## Table of Young's modulus, Debye temperature and density for crystals of space group P1 that contain sulfur

In the following table, 11 crystals of space group P1 that contain sulfur are compared by their Young's modulus, Debye temperature and density, as calculated with PET-MAD-S 1.6 in UPET.

\begin{tabular}{lrrr}
\hline
crystal & Young's modulus (GPa) & elastic Debye temperature (K) & density (g/cm³) \\
\hline
CdAg2SnSe2S2 & 24.0 & 146.2 & 5.235 \\
Sn4Se7S & 26.9 & 160.3 & 4.706 \\
SiSn3Se7S & 26.6 & 164.2 & 4.479 \\
Ba2Se3S & 32.7 & 170.5 & 4.598 \\
Ga2In6Te6SeS & 44.4 & 179.5 & 6.405 \\
In2Se2S & 35.1 & 182.2 & 4.921 \\
Zn3Cd3Te4SeS & 49.1 & 199.3 & 5.511 \\
ZrZnCu2Se3S & 47.0 & 216.9 & 5.176 \\
CdCu2SnSe2S2 & 59.9 & 242.6 & 5.278 \\
Mg4Ga2Ag2Se3S5 & 49.8 & 259.1 & 3.761 \\
CdCu2GeS4 & 70.4 & 295.3 & 4.615 \\
\hline
\end{tabular}

As a rule, though with some exceptions, the Young's modulus is higher for crystals whose Debye temperature is higher. Compared with Sn4Se7S, SiSn3Se7S has a higher Debye temperature (164.2 K versus 160.3 K) but a lower Young's modulus (26.6 GPa versus 26.9 GPa), contrary to the general pattern. Taken as a group, the 3 crystals that contain copper average 251.6 K in Debye temperature. The others average 182.7 K. Values of the Debye temperature extend from 295.3 K in the case of CdCu2GeS4 to 146.2 K in the case of CdAg2SnSe2S2.